# Density of states near the Fermi level and work function of films with (100) faces

I calculated the density of states near the Fermi level and work function of 8 films with (100) faces with PW91, using VASP, and collected the results in the following table. The atomic positions and cell shapes came from an earlier relaxation with PBE.

```
crystal        crystal structure                     film  DOS within 0.2 eV of the Fermi level (states/eV per atom)  work function (eV)
FeCl2(100)                rutile                   14.9 Å                                                      1.062                 5.9
RuWO4(100)                  Cmmm                    6.8 Å                                                      0.673                 5.7
Co2SeC(100)               Pmn2_1                    8.3 Å                                                      0.531                 5.2
CaNi2As2(100)             I4/mmm                    4.1 Å                                                      0.558                 4.8
Ti2SiGe3(100)                 C2                    4.3 Å                                                      0.791                 4.5
Ga2SiSn(100)                   –  11 Å, Si at the surface                                                      0.490                 4.4
Ga2GeSn(100)                   –  11 Å, Ge at the surface                                                      0.489                 4.2
CaBe2Ge2(100)             P4/nmm                    4.0 Å                                                      0.498                 3.8
```

The density of states near the Fermi level ranged from 0.489 states/eV per atom for Ga2GeSn(100) to 1.062 states/eV per atom for FeCl2(100). Crystals with a larger work function tended to have a higher density of states near the Fermi level as well. The trend was broken by Co2SeC(100) and Ti2SiGe3(100): although the work function of Co2SeC(100) (5.2 eV) was larger than that of Ti2SiGe3(100) (4.5 eV), its density of states near the Fermi level (0.531 states/eV per atom) was lower than that of Ti2SiGe3(100) (0.791 states/eV per atom).